The table lists the work function and density of states near the Fermi level of 14 films that contain iridium. All values were calculated with PBE in VASP 6.6.1.

```
crystal              crystal structure                     film  work function (eV)  DOS within 0.2 eV of the Fermi level (states/eV per atom)
TiIrSi2(100)                    Pmn2_1                    5.9 Å                4.63                                                       0.62
Co2Ir(001)                        C2/c                    4.2 Å                5.12                                                       1.23
IrO2(110)                       rutile                   12.8 Å                6.06                                                       0.65
RhIrO4(010)                       Cmmm                    6.4 Å                6.24                                                       0.68
Al2CuIr(110)                      Cmme                    6.5 Å                4.75                                                       0.50
Co4Ir(100)                        C2/m                   10.9 Å                4.58                                                       1.38
Ir2Ru5(110)                          –   9 Å, Ir at the surface                4.97                                                       1.34
IrMoO5(010)                       Amm2                    3.9 Å                5.72                                                       0.25
PdIr4(100)                        C2/m                    7.9 Å                5.35                                                       1.32
Co2NiIr(100)                         –  10 Å, Co at the surface                4.69                                                       1.30
IrRu(11-20)                       R-3m                    4.1 Å                4.66                                                       1.20
TaCo3Ir3Si3Ge2(100)                  –  14 Å, Ta at the surface                4.06                                                       0.46
Ir5Se2O8(100)                        –  11 Å, Se at the surface                4.94                                                       0.70
NiCu3Ir(001)                         –  13 Å, Ir at the surface                5.35                                                       1.00
```

Knowing the density of states near the Fermi level does not help to predict the work function in this set. The density of states near the Fermi level ranges from 0.25 states/eV per atom for IrMoO5(010) to 1.38 states/eV per atom for Co4Ir(100). Mean density of states near the Fermi level of the 4 crystals that contain oxygen: 0.57 states/eV per atom. Mean density of states near the Fermi level of the others: 1.03 states/eV per atom.